For 18 films with (11-20) faces, the density of states near the Fermi level and work function were calculated with r2SCAN in the unnamed code. The values are collected in the following table. Structural relaxation preceded these calculations and was performed with PBE.

| crystal | crystal structure | film | DOS within 0.2 eV of the Fermi level (states/eV per atom) | work function (eV) |
|---|---|---|---|---|
| Ti4Al2CN(11-20) | P-3m1 | 6.1 Å | 0.6 | 3.3 |
| Zr2Hf2N3(11-20) | R3m | 6.4 Å | 0.6 | 3.4 |
| HfTiCN(11-20) | R3m | 4.7 Å | 0.3 | 3.5 |
| CaSi2(11-20) | R-3m | 5.8 Å | 0.4 | 3.7 |
| Ti2AlC(11-20) | P6_3/mmc | 4.6 Å | 0.7 | 3.8 |
| HfNb2VC4(11-20) | R3m | 4.7 Å | 0.5 | 3.9 |
| In2SbP(11-20) | R-3m | 8.0 Å | 0.4 | 4.2 |
| NaCu4Sb2(11-20) | R-3m | 8.6 Å | 0.4 | 4.3 |
| WN(11-20) | WC type | 14.3 Å | 0.5 | 4.5 |
| Ni3CuSn2(11-20) | P-6m2 | 8.6 Å | 0.6 | 4.6 |
| CuPt(11-20) | R-3m | 6.8 Å | 0.6 | 4.6 |
| VSiC2(11-20) | P3m1 | 4.7 Å | 0.4 | 4.6 |
| Si4Ge2SnC3(11-20) | R3m | 7.0 Å | 0.2 | 4.7 |
| In2CN(11-20) | R-3m | 10.0 Å | 0.6 | 4.8 |
| RuBiO3(11-20) | R3c | 11.6 Å | 0.6 | 4.8 |
| CoPtSi4(11-20) | R-3m | 5.9 Å | 0.4 | 5.0 |
| PtTeSe(11-20) | P3m1 | 7.8 Å | 0.6 | 5.1 |
| ZnCuS2(11-20) | P3m1 | 3.8 Å | 0.4 | 5.9 |

The largest work function in the table belongs to ZnCuS2(11-20) (5.9 eV), the smallest to Ti4Al2CN(11-20) (3.3 eV). Here the work function varies without clear regard to the density of states near the Fermi level.